So far I have finished 7 crystals that contain sulfur. The table shows their minimum optical phonon frequency, maximum zone-centre phonon frequency without LO shift and band gap, all calculated with r2SCAN+rVV10 in VASP.

```
crystal    structure  min. optical phonon at Γ (cm⁻¹)  max. phonon at Γ, no LO shift (cm⁻¹)  band gap (eV)
Sb2S3           R-3m                             52.1                                293.12          0.525
MoSeS          P-6m2                             28.4                                459.54          0.662
Ge2SeS        Pmn2_1                             27.9                                316.49          1.175
Ga3InSe3S       P3m1                             19.3                                322.85          1.236
GaInS2         P-3m1                             19.1                                332.18          1.499
ZrHf2Se5S       P3m1                             18.3                                303.53          0.649
NbSn3S8        P-3m1                            −73.4                                340.73          0.000
```

GaInS2 comes out with the largest band gap in the table, 1.499 eV, while the smallest band gap, 0.000 eV, belongs to NbSn3S8. Knowing the band gap of a crystal here tells me little about its maximum zone-centre phonon frequency without LO shift.

A note on the phonon table: I give imaginary frequencies as negative values. Wherever one appears, the structure is not stable in the form shown.